Survey of point defects in crystals that contain arsenic: density of states near the Fermi level and defect formation energy

Below are 9 point defects in crystals that contain arsenic with their density of states near the Fermi level and defect formation energy. Every value comes from a PBEsol calculation in Quantum ESPRESSO 7.5.

| crystal | crystal structure | defect | DOS within 0.4 eV of the Fermi level (states/eV per atom) | defect formation energy (eV) |
|---|---|---|---|---|
| Re3As2S3 | P-62m | As-on-Re antisite, cell of 24 atoms | 0.567 | 0.100 |
| Na2ZnFeAs2 | P-4m2 | Fe vacancy, cell of 23 atoms | 0.512 | -0.272 |
| In4AsP3 | R-3m | P-on-In antisite (next to 6 P), cell of 32 atoms | 0.406 | 0.529 |
| AlInSbAs | R3m | H interstitial, cell of 29 atoms | 0.398 | 0.532 |
| CaHfAs2 | R-3m | Hf vacancy, −0.5% biaxial strain in the (0001) plane, cell of 27 atoms | 0.376 | 5.570 |
| SnAs | rock salt | Sn-on-As antisite, cell of 32 atoms | 0.374 | 0.651 |
| TaAs | WC type | B interstitial, cell of 37 atoms | 0.241 | 2.051 |
| Na2Zn2SbAs | P4mm | Zn-on-Na antisite (9-fold site), cell of 24 atoms | 0.172 | 1.931 |
| BAsC2 | Pmm2 | C-on-B antisite, +1% biaxial strain in the (100) plane, cell of 32 atoms | 0.080 | 2.610 |

Of all entries, the As-on-Re antisite in Re3As2S3 shows the highest density of states near the Fermi level and the C-on-B antisite in BAsC2 the lowest density of states near the Fermi level. There is a tendency for the defect formation energy to be lower in crystals whose density of states near the Fermi level is higher. Compare the Hf vacancy in CaHfAs2 with the Zn-on-Na antisite in Na2Zn2SbAs: a higher density of states near the Fermi level for the Hf vacancy in CaHfAs2 (0.376 states/eV per atom against 0.172 states/eV per atom) comes with a higher defect formation energy (5.570 eV against 1.931 eV). The density of states near the Fermi level hardly separates the Hf vacancy in CaHfAs2 from the Sn-on-As antisite in SnAs (0.376 states/eV per atom against 0.374 states/eV per atom). Their defect formation energies, 5.570 eV and 0.651 eV, differ clearly. Defect energies here are for neutral defects, with atoms exchanged against the pure elements.